For 6 crystals that contain indium, the net spin moments per atom were obtained from TPSS calculations carried out with VASP 6.6.1, and the results are collected in the following table. All calculations start from geometries that had been relaxed with PBEsol. The mean atomic mass given in the table is derived from the composition rather than from the calculations.

| crystal | structure | mean atomic mass (u) | net moment per atom (μB) |
|---|---|---|---|
| MnInO3 | P6_3/mmc | 44 | 0.8 |
| Cs2InCoF6 | Fm-3m | 55 | 0.2 |
| GdInCuO4 | I4mm | 57 | 1.0 |
| InFeCo2 | Heusler | 72 | 1.3 |
| InCo2Ni | I4/mmm | 73 | 0.8 |
| Pr3InN | Pm-3m | 110 | 1.4 |

The net spin moment per atom ranges from 0.2 μB for Cs2InCoF6 to 1.4 μB for Pr3InN. As a rule, those crystals whose net spin moment per atom is larger also have a mean atomic mass that is higher. Not every crystal fits. GdInCuO4 has a larger net spin moment per atom than InCo2Ni (1.0 μB against 0.8 μB), but a lower mean atomic mass (57 u against 73 u).